Transverse speed of sound and band gap for a set of crystals with the fluorite structure: calculated values

Listed below are 7 crystals with the fluorite structure together with their transverse speed of sound and band gap. Each value is the result of an r2SCAN calculation performed in GPAW.

```
crystal	transverse speed of sound (km/s)	band gap (eV)
NiSi2	3.46	0.0
CaCl2	2.45	5.4
CoGe2	2.29	0.0
SrCl2	2.22	5.9
BaCl2	1.91	6.0
IrSi2	1.65	0.0
PbCl2	1.54	3.8
```

The sequence CaCl2 5.4 eV, SrCl2 5.9 eV, BaCl2 6.0 eV replaces one element by the next heavier member of its group, and the band gap increases at every step. In this table, the transverse speed of sound shows no clear dependence on the band gap. The mean band gap is 5.3 eV for the 4 crystals that contain chlorine and 0.0 eV for all other crystals in the table.